**Table of volume per atom and minimum optical phonon frequency for crystals of space group I4_1md**

The following table gives the volume per atom and minimum optical phonon frequency for 12 crystals of space group I4_1md. The values are results of MACE-MPA-0 calculations run in MACE 0.3.16.

```
crystal  volume per atom (Å³)  min. optical phonon at Γ (cm⁻¹)
VSiO4                     9.1                              170
VMoB2                     9.7                              134
NiAsO4                    9.7                              114
ReMoB2                   10.2                               90
SnSiO4                   10.3                              -69
WMoB2                    10.5                              124
IrSnO4                   11.9                              100
ScTaO4                   12.2                              100
GePbO4                   12.3                               13
TaP                      15.5                              102
LaMgSi                   25.4                               68
As2TeS2                  28.7                             -144
```

The largest volume per atom in the table belongs to As2TeS2 (28.7 Å³), whereas the smallest volume per atom is found for VSiO4 (9.1 Å³). The volume per atom and the minimum optical phonon frequency show a broad tendency to run in opposite directions. Crystals with a larger volume per atom mostly have a lower minimum optical phonon frequency. The trend does not hold for all pairs. The volume per atom of TaP is larger than that of SnSiO4 (15.5 Å³ against 10.3 Å³), but its minimum optical phonon frequency is higher (102 cm⁻¹ against -69 cm⁻¹). The 6 crystals that contain oxygen have a mean volume per atom of 10.9 Å³, compared with 16.7 Å³ for the remaining ones. A similar volume per atom does not imply a similar minimum optical phonon frequency. For ReMoB2 and SnSiO4, the volume per atom is 10.2 Å³ and 10.3 Å³, respectively, while the minimum optical phonon frequency is 90 cm⁻¹ and -69 cm⁻¹.

Negative entries in the phonon frequency table represent imaginary frequencies. Their presence shows that the structure, as given, is not stable.